Listed below are 18 films that contain nickel together with their work function and net spin moment per atom. All values were calculated with r2SCAN using the unnamed code. The calculations were done on structures that had previously been relaxed with PBEsol.

| crystal | crystal structure | film | work function (eV) | net moment per atom (μB) |
|---|---|---|---|---|
| Na2LiNi3O6(001) | P-1 | 18.6 Å | 3.55 | 0.250 |
| NiPd(110) | P4/mmm | 3.8 Å | 4.97 | 0.631 |
| Ni2Pt(001) | Immm | 3.9 Å | 4.22 | 0.734 |
| CoNiCu(100) | I4mm | 4.9 Å | 4.35 | 0.892 |
| CoNiPd2(110) | Pmm2 | 6.4 Å | 4.94 | 0.926 |
| FeNiB(010) | Ima2 | 5.0 Å | 3.83 | 0.935 |
| Co2Ni2Pt(11-20) | R3m | 5.1 Å | 4.60 | 1.151 |
| MnNi2Sn(110) | Heusler | 6.3 Å | 4.56 | 1.193 |
| FeNi3(111) | Cu3Au type | 8.1 Å | 5.10 | 1.296 |
| FeCo2Ni3(110) | P4mm | 3.5 Å | 4.68 | 1.578 |
| FeCo2Ni2(100) | – | 11 Å, Co at the surface | 4.56 | 1.589 |
| MnCoNiPd(110) | Pmm2 | 8.5 Å | 4.62 | 1.734 |
| FeNi(110) | P4/mmm | 14.0 Å | 4.61 | 1.772 |
| FeCoNi(11-20) | P3m1 | 6.2 Å | 4.22 | 1.845 |
| MnFeNiPt(110) | P4mm | 7.6 Å | 4.64 | 2.058 |
| Fe3CoNiPd(010) | Cm | 3.6 Å | 4.55 | 2.067 |
| Fe2Ni(010) | Immm | 5.1 Å | 4.44 | 2.257 |
| Fe5Co4Ni(110) | P4/mmm | 5.9 Å | 4.97 | 2.277 |

The work function of FeNi3(111), 5.10 eV, is the largest value in the table. At the other end, 3.55 eV is obtained for Na2LiNi3O6(001). The work function cannot be told from the net spin moment per atom here, since no clear relation between the two is found. CoNiPd2(110) and FeNiB(010) are almost alike in net spin moment per atom (0.926 μB, 0.935 μB) but clearly apart in work function (4.94 eV, 3.83 eV).